**How point defects in crystals that contain arsenic differ in distance to the site's neighbours and change in volume per atom**

The table below lists the distance to the site's neighbours and change in volume per atom of 19 point defects in crystals that contain arsenic, all calculated with r2SCAN in VASP.

| crystal | crystal structure | defect | mean distance to neighbours (Å) | change in volume (%) |
|---|---|---|---|---|
| Ca2Y2As2C | P-6m2 | 12.5% Se | 3.008 | 0.06 |
| Nb2AsC | P6_3/mmc | 12.5% N | 2.229 | −0.16 |
| TaNb3As2P2 | C2 | 12.5% Se | 2.612 | 0.63 |
| Ga3SbAs2 | P3m1 | Si-doped, cell of 36 atoms | 2.380 | −1.88 |
| Ag3AsS3 | R3c | 16.7% Si | 2.131 | 0.54 |
| AlGaAsP | Pmm2 | 12.5% Se | 2.550 | 1.12 |
| Al3AsP2 | P3m1 | Se-doped, cell of 24 atoms | 2.524 | −0.46 |
| Ta2Nb2AsP3 | Cm | 25% Hf | 2.598 | 1.42 |
| Ga4Sb3As | I-42m | Sn-doped, cell of 32 atoms | 2.606 | 1.45 |
| In7As5P2 | R3m | 20% Ge | 2.680 | 0.31 |
| Al3InSb3As | R3m | 16.7% Se | 2.704 | −0.44 |
| Ga3AsN2 | P3m1 | O-doped, cell of 24 atoms | 2.114 | 1.78 |
| Al4Sb3As | I-42m | 12.5% Pb | 2.915 | 4.49 |
| NaCuAs | P6_3/mmc | Zr-doped, cell of 24 atoms | 2.990 | −5.25 |
| Ga2In2As3P | R3m | 8.33% Ge | 2.536 | −0.05 |
| GaAs | zinc blende | B-doped, cell of 32 atoms | 2.158 | −2.92 |
| In3SbAsP | Pm | S-doped, cell of 24 atoms | 2.674 | 0.43 |
| ZrPdAs | P-62m | Al-doped, cell of 27 atoms | 2.724 | 0.09 |
| Ga2InSb2As | I-4m2 | Sn-doped, cell of 30 atoms | 2.817 | 1.33 |

Set side by side, the distances to the site's neighbours and changes in volume per atom in the table do not follow each other in any obvious way.